### Table: band gaps of crystals that contain sodium

This table collects calculated band gaps for 12 crystals that contain sodium. The calculations used HSE06 and were carried out in the unnamed code. The calculations use geometries relaxed earlier with PBEsol. The mean atomic mass is computed from the formula and is not an output of the calculations.

| crystal | structure | mean atomic mass (u) | band gap (eV) |
|---|---|---|---|
| Na2Ag2Sb4Se7S | Cm | 83 | 0.4 |
| KNaTa2Se6 | P4/mmm | 90 | 0.0 |
| NaScZn4N4 | P2/m | 39 | 2.1 |
| Na4TiSnO6 | C2 | 30 | 4.7 |
| Na2GaCoO4 | C2/m | 30 | 4.3 |
| NaHO | P2_1/m | 13 | 4.9 |
| NaGeI3 | cubic perovskite | 95 | 0.3 |
| NaScSe2 | R-3m | 56 | 2.1 |
| NaLaTi2O6 | P4/mmm | 35 | 3.5 |
| Na6MnCl8 | Fm-3m | 32 | 5.2 |
| NaLaZr2O6 | P4/mmm | 44 | 4.7 |
| K4Na2MnCl8 | I4/mmm | 36 | 4.8 |

The mean atomic mass mostly decreases as the band gap increases, with some exceptions. The tendency does not hold for K4Na2MnCl8 and Na2GaCoO4. Although K4Na2MnCl8 has a larger band gap (4.8 eV against 4.3 eV), its mean atomic mass is higher (36 u against 30 u). Across the table, Na6MnCl8 is at the top end of the band gap range with 5.2 eV, and KNaTa2Se6 is at the bottom end with 0.0 eV.